Calculations with LDA in Quantum ESPRESSO 7.5 supply the band gaps of the 10 crystals of space group Pnma gathered in the following table. The structures used here had been relaxed beforehand with PBE. The mean atomic mass is given by the chemical formula alone and was not calculated.

| crystal | band gap (eV) | mean atomic mass (u) |
|---|---|---|
| PtSi | 0.0 | 111.58 |
| Ba2ZnS3 | 2.0 | 72.70 |
| Na2Te | 1.4 | 57.86 |
| LaYO3 | 4.4 | 55.16 |
| LaVO3 | 0.0 | 47.57 |
| TiNiSi | 0.0 | 44.88 |
| NiSi | 0.0 | 43.39 |
| ZrO2 | 3.9 | 41.07 |
| TiSi | 0.0 | 37.98 |
| YAlO3 | 5.6 | 32.78 |

No clear connection between the mean atomic mass and the band gap appears in these data. Averaged over the 4 crystals that contain oxygen, the band gap comes to 3.5 eV, while the others average 0.6 eV.